### Computed maximum gap near the Fermi level, change in volume per atom and substitution energy of selected mercury-doped crystals

We calculated the maximum gap near the Fermi level, change in volume per atom and substitution energy of 8 mercury-doped crystals with PBEsol in the unnamed plane-wave code, and the table summarizes the results.

| crystal | crystal structure | defect | max. gap near the Fermi level (eV) | change in volume (%) | substitution energy (eV) |
|---|---|---|---|---|---|
| ScTlS2 | P6_3/mmc | Hg-doped, +1% biaxial strain in the (0001) plane, cell of 32 atoms | 0.47 | -0.573 | 5.69 |
| TiZnO3 | R-3 | Hg-doped, cell of 40 atoms | 2.82 | 2.298 | 2.93 |
| GaAs | wurtzite | Hg-doped, cell of 36 atoms | 0.21 | 0.998 | 1.42 |
| Zn4SeS3 | R3m | Hg-doped, cell of 32 atoms | 1.37 | 1.767 | 1.36 |
| K2Ag2SiGeO6 | C2 | Hg-doped, cell of 36 atoms | 1.04 | 1.752 | 0.83 |
| Zn5Te4Se | R3m | Hg-doped, cell of 40 atoms | 0.55 | 1.143 | 0.69 |
| CdSiAs2 | I-42d | Hg-doped, cell of 40 atoms | 0.51 | 0.075 | 0.39 |
| Ag2BiO3 | Pc | Hg-doped, cell of 24 atoms | 0.74 | 2.272 | -0.21 |

The substitution energy and the change in volume per atom do not appear to be related in any clear way for these crystals. The defect energies given here are for neutral defects, with atoms exchanged with the pure elements.